**Crystals that contain tin: effective electron mass and formation energy**

This table holds calculated values of the effective electron mass and formation energy for 10 crystals that contain tin. The calculations were done in VASP at the SCAN level. The mean atomic mass is not a calculated result. It follows directly from the chemical formula.

```
crystal              structure  electron mass (mₑ)  formation energy (eV/atom)  mean atomic mass (u)
SiGeSn2O8                 Immm                 0.3                     -2.0763                  38.8
SnSiO4                   F-43m                 0.5                     -2.1699                  35.1
ZrGe2SnO8                 Cmmm                 0.3                     -2.2763                  40.3
SnSiO4                  I4_1md                 0.3                     -2.2793                  35.1
SiGeSn2Se4S4                C2                 0.4                     -0.4250                  65.2
Sn3N4                   P6_3/m                 0.1                      0.2114                  58.9
Mg4SiSnO8                F-43m                 0.4                     -2.7960                  26.6
K2SnCl6                 P2_1/c                 0.8                     -1.7042                  45.5
ZnSnO3                    C2/m                 0.2                     -1.7892                  46.4
SnPbO3        cubic perovskite                 0.3                     -1.5251                  74.8
```

For the formation energy, the two extremes are Sn3N4, at 0.2114 eV/atom, and Mg4SiSnO8, at -2.7960 eV/atom. Crystals with a higher formation energy mostly have a higher mean atomic mass as well, although this is a tendency rather than a strict rule. Compare Sn3N4 with SnPbO3. Although the formation energy of Sn3N4 (0.2114 eV/atom) is higher than that of SnPbO3 (-1.5251 eV/atom), the mean atomic mass of Sn3N4 (58.9 u) is lower than that of SnPbO3 (74.8 u).